Tabulated mean nearest-neighbour distance and bulk modulus for crystals that contain indium

The table that follows gives calculated values of mean nearest-neighbour distance and bulk modulus for 17 crystals that contain indium. All calculations were run in the unnamed plane-wave code with PBEsol.

| crystal | structure | mean nearest-neighbour distance (Å) | bulk modulus (GPa) |
|---|---|---|---|
| Lu3InN4 | I4/mmm | 2.3300 | 181 |
| Y2ScInN4 | Cm | 2.2947 | 175 |
| In2O3 | Pbcn | 2.1433 | 174 |
| Ti4InGeC2 | P-6m2 | 2.2915 | 152 |
| LaScIn2O6 | P-6m2 | 2.1654 | 132 |
| In2AgAuO4 | P-6m2 | 2.0812 | 129 |
| InB2SbP2 | P3m1 | 2.1524 | 90 |
| GaInAs2 | Pmn2_1 | 2.4921 | 61 |
| ZnInAsSe | R3m | 2.4857 | 58 |
| In2CuSbSe2 | I-4m2 | 2.5645 | 54 |
| In5Ag | P4/mmm | 3.1103 | 50 |
| InCdSbS | R3m | 2.6123 | 47 |
| In2Se3 | Immm | 2.6990 | 36 |
| Li2In4Bi2SeS3 | C2 | 2.5427 | 34 |
| CsInS2 | I4/mcm | 2.7370 | 24 |
| AlInSe2 | C2/c | 2.5862 | 23 |
| RbIn | Fd-3m | 3.5272 | 16 |

A higher bulk modulus generally goes along with a smaller mean nearest-neighbour distance in this table. Counter to this trend, the bulk modulus of Lu3InN4 (181 GPa) is higher than that of In2AgAuO4 (129 GPa), and yet the mean nearest-neighbour distance of Lu3InN4 (2.3300 Å) is larger than that of In2AgAuO4 (2.0812 Å). Within this set, RbIn shows the largest mean nearest-neighbour distance and In2AgAuO4 the smallest.